The table below lists the mean nearest-neighbour distance, density and band gap of 14 crystals of space group F-43m, calculated with AM05 in SIESTA. The mean atomic mass requires no calculation. It is obtained from the formula of each crystal.

| crystal | mean nearest-neighbour distance (Å) | density (g/cm³) | band gap (eV) | mean atomic mass (u) |
|---|---|---|---|---|
| ZrSiO4 | 1.6897 | 2.153 | 5.4 | 30.6 |
| CsLiWO4 | 2.0415 | 4.276 | 4.8 | 55.4 |
| CsLiCrO4 | 1.9268 | 3.161 | 2.9 | 36.5 |
| KCaZrNbO6 | 2.1637 | 4.498 | 2.2 | 35.9 |
| MgHfTiPbO6 | 2.1245 | 7.286 | 1.9 | 55.4 |
| Zn2SeS | 2.3569 | 4.807 | 1.7 | 60.4 |
| BaMgHfTiO6 | 2.1386 | 6.248 | 1.6 | 48.4 |
| Al5CuS8 | 2.3111 | 3.046 | 1.4 | 32.5 |
| Cu8SeSO2 | 1.8909 | 5.475 | 1.2 | 54.3 |
| AlMo4S8 | 2.3136 | 4.898 | 0.0 | 51.3 |
| Li2AuBi | 2.9184 | 9.108 | 0.0 | 105.0 |
| TiCo4Mo | 2.4339 | 9.056 | 0.0 | 63.3 |
| TiTaRuW | 2.7072 | 13.963 | 0.0 | 128.4 |
| Li2HgBi | 3.0554 | 8.006 | 0.0 | 105.9 |

On the whole, the mean atomic mass is higher where the density is higher. BaMgHfTiO6 departs from this tendency: its density is higher than that of CsLiWO4 (6.248 g/cm³ against 4.276 g/cm³), yet its mean atomic mass is lower (48.4 u against 55.4 u). The volume per atom of CsLiWO4 is 21.51 Å³, compared with 12.86 Å³ for BaMgHfTiO6. This alone explains why CsLiWO4 is the less dense of the two despite its heavier atoms, since density is obtained by dividing the mean atomic mass by the volume per atom.